The table reports lattice parameter a, formation energy and density for 8 crystals of space group P3m1. These values were not measured but calculated, with PBEsol+D3(BJ) in VASP 6.6.1.

```
crystal	a (Å)	formation energy (eV/atom)	density (g/cm³)
MgCdHgSe3	4.25	-0.587	5.90
MgCdHgTe3	4.54	-0.355	6.07
Al2In4As5P	4.13	-0.187	5.06
In2AsP	4.19	-0.130	5.36
Al2In4Sb5P	4.39	0.002	5.29
SiGe2Sn3	4.27	0.067	5.33
SiGe2C3	3.18	0.164	5.11
SiGe2Pb3	4.41	0.423	7.24
```

Values of the lattice parameter a range from 3.18 Å for SiGe2C3 to 4.54 Å for MgCdHgTe3. A broad positive relation between density and lattice parameter a is seen: the crystals with a higher density mostly show a larger lattice parameter a. One deviation is seen for MgCdHgSe3 compared with Al2In4Sb5P: the density is higher for MgCdHgSe3 (5.90 g/cm³) than for Al2In4Sb5P (5.29 g/cm³), whereas the lattice parameter a of MgCdHgSe3 (4.25 Å) is smaller than that of Al2In4Sb5P (4.39 Å). Nearly matching densities (5.06 g/cm³ and 5.11 g/cm³) are found for Al2In4As5P and SiGe2C3, yet their lattice parameters a of 4.13 Å and 3.18 Å are clearly distinct.